The following table lists 7 crystals of space group P-42m that contain lead together with their lattice parameter a and density, values that were obtained from PBE calculations carried out in the unnamed code. The mean atomic mass listed in the table is not a result of the calculations but follows directly from the chemical formula.

| crystal | a (Å) | density (g/cm³) | mean atomic mass (u) |
|---|---|---|---|
| GeSnPb14 | 6.948 | 7.62 | 193.3 |
| GeSnPb6 | 6.822 | 7.38 | 179.3 |
| TaSiGe4Pb2 | 6.153 | 6.75 | 114.2 |
| Ta2SiGe4Pb | 6.000 | 6.90 | 111.0 |
| NaLaTi4Pb2O12 | 5.539 | 6.56 | 48.0 |
| Si14GePb | 5.573 | 3.23 | 42.1 |
| NaSrLaTi4PbO12 | 5.528 | 5.78 | 42.0 |

Within this set, GeSnPb14 has the largest lattice parameter a, at 6.948 Å, whereas NaSrLaTi4PbO12 has the smallest lattice parameter a, at 5.528 Å. In most cases, a crystal whose mean atomic mass is higher than that of another also has the larger lattice parameter a of the two, though some pairs depart from this pattern. An exception can be seen in NaLaTi4Pb2O12 compared with Si14GePb, since NaLaTi4Pb2O12 has a higher mean atomic mass (48.0 u as opposed to 42.1 u) but a smaller lattice parameter a (5.539 Å as opposed to 5.573 Å).